## Mean nearest-neighbour distance, transverse speed of sound and Poisson's ratio of crystals that contain platinum, calculated values

The following table gives mean nearest-neighbour distance, transverse speed of sound and Poisson's ratio for 7 crystals that contain platinum. The values were obtained from PBEsol calculations performed with VASP.

```
crystal,mean nearest-neighbour distance (Å),transverse speed of sound (km/s),Poisson's ratio
PdPt3Se8 (R-3),2.5314,1.91,0.3715
GaInPt (half-Heusler),2.6716,1.48,0.4049
PtAs2 (Pa-3),2.4512,2.94,0.2539
PtW3 (Pm-3n),2.5684,2.37,0.3444
Ti4Pt4Si3Ge (P-43m),2.5260,2.77,0.3220
NiPtRu2 (P-6m2),2.5627,2.73,0.3403
CoPt7 (Fm-3m),2.7423,2.13,0.3513
```

Mean nearest-neighbour distance and Poisson's ratio broadly go together in this set, with a larger mean nearest-neighbour distance usually matched by a higher Poisson's ratio. PtW3 and PdPt3Se8 run against this tendency. The mean nearest-neighbour distance of PtW3 is larger (2.5684 Å against 2.5314 Å), yet its Poisson's ratio is lower (0.3444 against 0.3715). The largest mean nearest-neighbour distance in the table belongs to CoPt7 (2.7423 Å). The smallest belongs to PtAs2 (2.4512 Å).